**Table of lattice parameter c, volume per atom, formation energy and band gap for crystals of space group P31m**

The following table contains calculated values: the lattice parameter c, volume per atom, formation energy and band gap of 10 crystals of space group P31m, obtained with PBEsol in SIESTA.

| crystal | c (Å) | volume per atom (Å³) | formation energy (eV/atom) | band gap (eV) |
|---|---|---|---|---|
| Mg3Si2GeAs6 | 6.851 | 24.90 | -0.12 | 0.0 |
| Mg3Si2GeP6 | 6.645 | 22.03 | -0.16 | 0.0 |
| Mg3Si2GeSb6 | 7.452 | 31.41 | 0.11 | 0.0 |
| Na2SeO | 4.834 | 19.19 | -1.04 | 0.4 |
| Na2SO | 4.728 | 17.31 | -1.16 | 0.9 |
| ZrSi5C6 | 5.070 | 11.27 | -0.15 | 1.2 |
| Sc2AlB3N6 | 4.861 | 9.41 | -1.11 | 2.3 |
| Si5SnC6 | 5.195 | 11.27 | -0.03 | 2.3 |
| Al6PN5 | 5.183 | 11.82 | -1.36 | 3.2 |
| ScAl2B3N6 | 4.740 | 8.83 | -1.18 | 3.5 |

As the formation energy increases, the lattice parameter c mostly increases too. Na2SeO and Al6PN5 form an exception: with formation energy values of -1.04 eV/atom and -1.36 eV/atom, the lattice parameter c of Na2SeO (4.834 Å) is smaller than that of Al6PN5 (5.183 Å). Of the crystals listed, Mg3Si2GeSb6 has the highest formation energy, 0.11 eV/atom, and Al6PN5 the lowest, -1.36 eV/atom.

Measured band gaps are usually larger than those calculated with PBEsol.